# Calculated volume per atom and density for crystals of space group P-3m1

This table lists the volume per atom and density of 10 crystals of space group P-3m1, as calculated with PBE in VASP 6.6.1. Mean atomic masses in the table follow from the formulas and are not results of the calculations.

```
crystal,volume per atom (Å³),density (g/cm³),mean atomic mass (u)
Bi3Te2,36.63,8.00,176
La,37.65,6.13,139
Ba5HfO2,33.83,5.50,112
Ge2Sb2Te,26.47,6.48,103
PtSeS4,22.45,4.96,67
ZrNb2N3,11.24,7.86,53
SnC2,20.56,3.84,48
Ni3F2,11.78,6.04,43
Be2Co,8.46,5.04,26
AlHF2,8.88,3.08,16
```

The largest volume per atom in the table belongs to La (37.65 Å³), the smallest to Be2Co (8.46 Å³). As a rule, a larger volume per atom goes with a higher mean atomic mass in this table, though not in every case. Against the tendency, La has a larger volume per atom than Bi3Te2 (37.65 Å³ against 36.63 Å³) and still a mean atomic mass that is lower, 139 u against 176 u.

Calculated densities with PBE are usually slightly too low, since the volumes come out slightly larger than measured.